# Calculated density and mean nearest-neighbour distance: crystals of space group P-3m1 that contain oxygen

Calculations with PET-OMat-S in UPET 0.3.1 gave density and mean nearest-neighbour distance for 11 crystals of space group P-3m1 that contain oxygen. The table collects the results. No calculation enters the mean atomic mass. It is fixed by the composition.

```
crystal     density (g/cm³)  mean atomic mass (u)  mean nearest-neighbour distance (Å)
Y2SO2                 4.845                  48.4                               2.3942
Mg2CdO3               5.274                  34.8                               2.1835
Ho2SeO2               8.491                  88.2                               2.4126
Sr3Zr2NbO9            5.294                  45.5                               2.2299
KAlMo2O8              3.208                  32.2                               1.8730
CaCdO2                4.675                  46.1                               2.2996
Ho2SO2                8.012                  78.8                               2.3824
Eu2O3                 7.866                  70.4                               2.3552
K3AgSe2O8             3.507                  36.5                               1.9579
Ho2TeO2               8.600                  97.9                               2.4348
WMo2O9                5.122                  43.3                               1.9101
```

The mean nearest-neighbour distance and the mean atomic mass tend to rise together in this table. Compare Mg2CdO3 with WMo2O9. The mean nearest-neighbour distance of Mg2CdO3 is larger: 2.1835 Å against 1.9101 Å. The mean atomic mass of Mg2CdO3 is lower: 34.8 u against 43.3 u.